Mean nearest-neighbour distance, longitudinal speed of sound and minimum optical phonon frequency of crystals that contain scandium

The rows hold 14 crystals that contain scandium. Their mean nearest-neighbour distance, longitudinal speed of sound and minimum optical phonon frequency are calculated values, obtained with SevenNet-l3i5+D3(BJ) in SevenNet. The mean atomic mass was not computed. It is read off the chemical formula.

| crystal | structure | mean nearest-neighbour distance (Å) | mean atomic mass (u) | longitudinal speed of sound (km/s) | min. optical phonon at Γ (cm⁻¹) |
|---|---|---|---|---|---|
| ScGa2InO6 | R3 | 1.978 | 39.52 | 6.6 | 145 |
| LuScO3 | R3m | 2.085 | 53.58 | 6.0 | 114 |
| YSc4N5 | R-3m | 2.267 | 33.88 | 8.9 | 114 |
| YScTa2O8 | P2 | 1.974 | 51.98 | 5.4 | 96 |
| Sc4GeO8 | C2/m | 1.980 | 29.27 | 6.9 | 95 |
| ScAlGa2S6 | R3 | 2.397 | 40.37 | 6.0 | 84 |
| LuScNi2Sb2 | R3m | 2.626 | 96.81 | 4.6 | 81 |
| ScZnInO4 | R3m | 2.040 | 41.31 | 6.3 | 78 |
| YSc5In2N8 | R3m | 2.280 | 40.96 | 7.7 | 62 |
| ScAlCu2O4 | P-3m1 | 1.889 | 32.88 | 6.8 | 57 |
| LaScTa2O8 | P2 | 1.986 | 56.15 | 5.3 | 53 |
| ScGaCu2O4 | P-3m1 | 1.894 | 38.22 | 6.4 | 49 |
| ScVPb2O6 | Amm2 | 1.976 | 60.63 | 4.1 | 41 |
| LuScO3 | R-3c | 2.016 | 53.58 | 5.3 | −253 |

At the top for longitudinal speed of sound stands YSc4N5, with 8.9 km/s. At the bottom stands ScVPb2O6, with 4.1 km/s. Longitudinal speed of sound and mean atomic mass run in opposite directions, as a rule. A higher longitudinal speed of sound mostly comes with a lower mean atomic mass. YSc5In2N8 and ScGaCu2O4 go against this. YSc5In2N8 has the higher longitudinal speed of sound (7.7 km/s against 6.4 km/s) but the higher mean atomic mass (40.96 u against 38.22 u). Read negative frequencies as imaginary ones. Any imaginary mode shows that this form of the structure is not stable. Some of these crystals exist only on paper. Calculations of this kind do not show which ones can be made.